Density, net spin moment per atom and formation energy across crystals of space group P3m1

This table covers 9 crystals of space group P3m1. Its columns give the density, net spin moment per atom and formation energy, computed with PBE using SIESTA.

| crystal | density (g/cm³) | net moment per atom (μB) | formation energy (eV/atom) |
|---|---|---|---|
| CoNiCu2 | 8.91 | 0.557 | 0.0574 |
| Mg2Mn4SeS5 | 3.02 | 1.667 | -0.8841 |
| Cu2PtRh | 12.89 | 0.121 | 0.0261 |
| Ni2CuIr3 | 15.89 | 0.287 | 0.1021 |
| Mg5CoO6 | 3.10 | 0.250 | -2.2942 |
| Co2PtRh | 13.06 | 1.087 | 0.0541 |
| ZnCoO2 | 5.36 | 0.753 | -1.0681 |
| MnHgSeS | 5.88 | 1.249 | -0.4507 |
| CoPtAsI | 9.69 | 0.082 | 0.1076 |

Ni2CuIr3 has the highest density here, 15.89 g/cm³. Mg2Mn4SeS5 has the lowest, 3.02 g/cm³. The formation energy and the density tend to move together. A higher formation energy usually comes with a higher density. There can be exceptions. CoNiCu2 and Cu2PtRh break the pattern. The formation energy of CoNiCu2 is higher: 0.0574 eV/atom against 0.0261 eV/atom. But its density is lower: 8.91 g/cm³ against 12.89 g/cm³. 3 of the crystals contain copper. Their average density comes to 12.56 g/cm³. The other crystals average 6.69 g/cm³.